Computed mean nearest-neighbour distance, density and formation energy of selected crystals that contain copper

This table reports calculated mean nearest-neighbour distance, density and formation energy for 14 crystals that contain copper. The calculations used PBEsol in VASP 6.6.1. The column for mean atomic mass is derived from the formula and does not depend on the calculations.

```
crystal       structure  mean nearest-neighbour distance (Å)  density (g/cm³)  formation energy (eV/atom)  mean atomic mass (u)
FeCuS2O8           C2/m                                1.561            3.747                      -1.263                 25.96
ZnCu2SiSe2S2         C2                                2.245            4.808                      -0.483                 55.33
Mn4CuO8            R-3m                                1.927            4.989                      -1.540                 31.64
Al2CdCu           P-3m1                                2.499            5.270                       0.032                 57.48
Co2CuS2O2          Imma                                2.020            5.717                      -0.655                 39.65
YGa3Cu4O8          C2/m                                1.887            5.885                      -1.587                 42.52
Al6CoCu4Rh         P2/m                                2.480            5.945                      -0.295                 48.16
Fe4CoCuO8         F-43m                                1.900            6.072                      -1.186                 33.85
In3Cu5O4             C2                                1.945            6.223                      -0.452                 60.52
TaCuO3             Cmcm                                1.898            6.533                      -1.972                 58.50
Al5Cu2Ru3          P2/m                                2.543            7.179                      -0.565                 56.52
Zr5CuSn3       P6_3/mcm                                2.814            7.867                      -0.616                 97.31
InCu          CsCl type                                2.795            8.812                       0.138                 89.18
Nb6CoCu            Pm-3                                2.566            8.837                      -0.009                 84.99
```

For the majority of entries, a higher density is accompanied by a higher mean atomic mass. Fe4CoCuO8 and ZnCu2SiSe2S2 run counter to this trend. The density is 6.072 g/cm³ for Fe4CoCuO8 and 4.808 g/cm³ for ZnCu2SiSe2S2, whereas the mean atomic mass is 33.85 u and 55.33 u, so that the mean atomic mass of Fe4CoCuO8 is lower despite its higher density. ZnCu2SiSe2S2 has heavier atoms than Fe4CoCuO8 and is nonetheless less dense. The explanation is its larger volume per atom, 19.108 Å³ against 9.255 Å³, since density is the mean atomic mass over the volume per atom. Averaged over the 3 crystals that contain sulfur, the density is 4.757 g/cm³. For the remaining crystals, the mean is 6.692 g/cm³.